Calculated work function, mean nearest-neighbour distance, density of states near the Fermi level and surface energy of films that contain silicon

The table lists the work function, mean nearest-neighbour distance, density of states near the Fermi level and surface energy of 6 films that contain silicon, calculated with LDA in CP2K.

| crystal | crystal structure | film | work function (eV) | mean nearest-neighbour distance (Å) | DOS within 0.2 eV of the Fermi level (states/eV per atom) | surface energy (J/m²) |
|---|---|---|---|---|---|---|
| Si2Ge2SnC(010) | Imm2 | 5.8 Å | 4.944 | 2.2027 | 0.34 | 1.209 |
| Ni2SiGe(010) | P2_1/m | 8.4 Å | 4.795 | 2.2416 | 0.40 | 2.101 |
| TiSi2(001) | Cmcm | 3.6 Å | 4.521 | 2.4201 | 0.70 | 2.073 |
| MoSi2(110) | I4/mmm | 4.6 Å | 4.676 | 2.4966 | 0.70 | 2.557 |
| VSi2(0001) | P6_222 | 10.5 Å | 4.576 | 2.4488 | 0.86 | 2.557 |
| LaNi2Si(11-20) | R-3m | 6.0 Å | 3.846 | 2.4023 | 1.00 | 1.784 |

Where the work function is larger, the density of states near the Fermi level tends to be lower. Compare VSi2(0001) and TiSi2(001): VSi2(0001) has the larger work function (4.576 eV, 4.521 eV), but the higher density of states near the Fermi level (0.86 states/eV per atom, 0.70 states/eV per atom). The largest work function belongs to Si2Ge2SnC(010), at 4.944 eV, and the smallest work function to LaNi2Si(11-20), at 3.846 eV.